**Density and density of states near the Fermi level in a set of crystals of space group P-6m2**

This section reports calculated density and density of states near the Fermi level for 7 crystals of space group P-6m2. All values come from rev-vdW-DF2 calculations carried out in VASP.

| crystal | density (g/cm³) | DOS within 0.2 eV of the Fermi level (states/eV per atom) |
|---|---|---|
| ZnSnO2 | 5.153 | 0.16 |
| InB3N4 | 3.487 | 0.08 |
| CrPI | 4.822 | 0.62 |
| TiNbS4 | 3.897 | 0.56 |
| BeSiAs2 | 4.321 | 0.50 |
| GePb2C | 7.898 | 0.84 |
| PtRu5 | 14.015 | 0.94 |

Taken as a whole, the table suggests that a higher density usually accompanies a higher density of states near the Fermi level. An exception is TiNbS4 compared with ZnSnO2: although the density of states near the Fermi level of TiNbS4 is higher (0.56 states/eV per atom against 0.16 states/eV per atom), its density is lower (3.897 g/cm³ against 5.153 g/cm³). Of the crystals listed, PtRu5 has the highest density, at 14.015 g/cm³, and InB3N4 the lowest density, at 3.487 g/cm³.